**Crystals of space group C2/m that contain oxygen: density, minimum direct gap and minimum optical phonon frequency**

Here are 8 crystals of space group C2/m that contain oxygen. For each one the table gives the density, minimum direct gap and minimum optical phonon frequency. These are calculated values, from PBE runs in the unnamed plane-wave code.

| crystal | density (g/cm³) | minimum direct gap (eV) | min. optical phonon at Γ (cm⁻¹) |
|---|---|---|---|
| Sr4VAlO8 | 5.0 | 1.34 | -329.91 |
| HfTi3O8 | 5.6 | 1.95 | -185.24 |
| Na2CO3 | 2.4 | 3.87 | -80.47 |
| BaSnP2O8 | 4.2 | 3.79 | 36.26 |
| LaInCu2O4 | 5.6 | 1.18 | 70.43 |
| HfSn3O8 | 7.2 | 1.70 | 91.60 |
| In2Si2O7 | 4.8 | 2.71 | 101.87 |
| AlGaO3 | 4.6 | 3.32 | 122.32 |

Compare the minimum direct gap with the density. In most cases the crystal whose minimum direct gap is larger has the lower density. Compare HfTi3O8 and Sr4VAlO8. HfTi3O8 has the larger minimum direct gap, 1.95 eV against 1.34 eV. But its density, 5.6 g/cm³, is higher than the 5.0 g/cm³ of Sr4VAlO8.

A word on the signs. The table lists imaginary frequencies as negative numbers. Any such value shows that this form of the structure is not stable.